# Values of density of states near the Fermi level and maximum atomic spin moment across films with (001) faces

We report the calculated density of states near the Fermi level and maximum atomic spin moment of 6 films with (001) faces. All values come from WC runs in GPAW. Prior relaxation of the structures used PBE.

| crystal | crystal structure | film | DOS within 0.2 eV of the Fermi level (states/eV per atom) | max. spin moment of an atom (μB) |
|---|---|---|---|---|
| Mn2Fe3(001) | – | 7 Å, Mn at the surface | 1.014 | 3.40 |
| FeNiCu3(001) | – | 11 Å, Fe at the surface | 0.734 | 2.84 |
| Fe(001) | – | 7 Å, Fe at the surface | 1.177 | 2.83 |
| Ti2Fe3(001) | – | 7 Å, Ti at the surface | 1.215 | 2.69 |
| Fe3Co2(001) | – | 7 Å, Co at the surface | 1.032 | 2.42 |
| Co(001) | fcc | 15.8 Å | 1.195 | 1.85 |

Among these crystals, the maximum atomic spin moment of Mn2Fe3(001) is largest, at 3.40 μB. That of Co(001) is smallest, at 1.85 μB. Crystals with a higher density of states near the Fermi level tend to have a smaller maximum atomic spin moment. Compared with FeNiCu3(001), Mn2Fe3(001) has a higher density of states near the Fermi level, 1.014 states/eV per atom against 0.734 states/eV per atom, and nevertheless a larger maximum atomic spin moment, 3.40 μB against 2.84 μB.